The table below holds 8 point defects in crystals that contain sulfur. Its columns give the gap between filled and empty levels and outward shift of the neighbours. The values come from calculations with r2SCAN+D3(BJ)-ATM in the unnamed plane-wave code.

```
crystal,crystal structure,defect,gap between filled and empty levels (eV),mean outward shift of neighbours (Å)
BeS,zinc blende,"Be vacancy, cell of 53 atoms",0.000,0.067
CuBiS2,Pnma,"Bi vacancy, cell of 31 atoms",0.000,-0.059
Ga4In2SeS5,–,"Ga vacancy (site 3 of 4), sheet, cell of 35 atoms",0.000,-0.666
Mo2SeS3,P3m1,"Se-on-Mo antisite (next to 3 S and 3 Se), cell of 24 atoms",0.032,0.089
In5AgSe4S4,P-42m,"S-on-Se antisite, cell of 28 atoms",0.665,-0.043
In4SeS5,C2,"Se-on-S antisite (site 3 of 3), cell of 40 atoms",0.792,0.068
HfSF2,P4/mmm,"F vacancy, cell of 31 atoms",1.023,-0.064
Na6S5O,P31m,"S vacancy (site 2 of 3), cell of 35 atoms",1.624,-1.180
```

The outward shift of the neighbours does not follow the gap between filled and empty levels in any clear way. Neither rises nor falls with the other.